Electron affinity, band gap and mean nearest-neighbour distance across sheets that contain tin

Below you'll find 9 sheets that contain tin with their electron affinity, band gap and mean nearest-neighbour distance. These are calculated values. The method was optB88-vdW, run in SIESTA 5.4.2.

| crystal | form | electron affinity (eV) | band gap (eV) | mean nearest-neighbour distance (Å) |
|---|---|---|---|---|
| SnSe2 | single layer | 5.54 | 0.73 | 2.777 |
| HfSn2Se6 | single layer | 6.22 | 0.22 | 2.738 |
| SnS2 | single layer | 5.63 | 1.37 | 2.634 |
| Pt2SnS6 | 2 layers | 4.96 | 1.45 | 2.454 |
| ZrSnN2Cl2 | single layer | 6.17 | 1.16 | 2.349 |
| SnO | 2 layers | 3.14 | 1.98 | 2.191 |
| SnO2 | 3 layers | 6.63 | 1.66 | 2.144 |
| ZrSnO4 | single layer | 5.89 | 2.28 | 2.130 |
| Zr2HfSnO8 | single layer | 5.71 | 2.35 | 2.119 |

Crystals with a larger band gap mostly have a smaller mean nearest-neighbour distance. It is a tendency, not a strict rule. Compare SnSe2 with HfSn2Se6. SnSe2 has the larger band gap of the two, 0.73 eV against 0.22 eV. Its mean nearest-neighbour distance is still larger, 2.777 Å against 2.738 Å. The 4 crystals that contain oxygen have a mean band gap of 2.07 eV. The others average 0.99 eV.